Here are 14 crystals of space group Pa-3, each with its Poisson's ratio, longitudinal speed of sound, elastic constant C11 and mean nearest-neighbour distance as calculated by r2SCAN. The calculations were run in VASP.

| crystal | Poisson's ratio | longitudinal speed of sound (km/s) | C11 (GPa) | mean nearest-neighbour distance (Å) |
|---|---|---|---|---|
| SiO2 | 0.2169 | 12.2 | 698 | 1.82 |
| GeO2 | 0.2444 | 8.8 | 512 | 1.92 |
| IrO2 | 0.2968 | 6.5 | 498 | 2.01 |
| PtP2 | 0.2217 | 6.4 | 438 | 2.25 |
| SnO2 | 0.2913 | 7.2 | 384 | 2.08 |
| NiP2 | 0.2028 | 7.9 | 380 | 2.20 |
| PtAs2 | 0.2356 | 5.2 | 333 | 2.45 |
| PdAs2 | 0.2765 | 5.2 | 255 | 2.45 |
| PtTe2 | 0.3679 | 3.7 | 138 | 2.74 |
| AlAs | 0.2238 | 5.9 | 137 | 2.41 |
| NiTe2 | 0.3027 | 4.1 | 133 | 2.64 |
| PdTe2 | 0.3525 | 3.7 | 107 | 2.76 |
| AlSb | 0.2225 | 4.8 | 102 | 2.64 |
| InAs | 0.2668 | 4.0 | 97 | 2.62 |

On the whole, the mean nearest-neighbour distance and the longitudinal speed of sound move in opposite directions: where the mean nearest-neighbour distance is larger, the longitudinal speed of sound is usually lower. Compare NiP2 and IrO2: the mean nearest-neighbour distance is larger for NiP2 (2.20 Å, against 2.01 Å), while the longitudinal speed of sound is higher (7.9 km/s, against 6.5 km/s). The mean nearest-neighbour distance ranges from 1.82 Å for SiO2 up to 2.76 Å for PdTe2.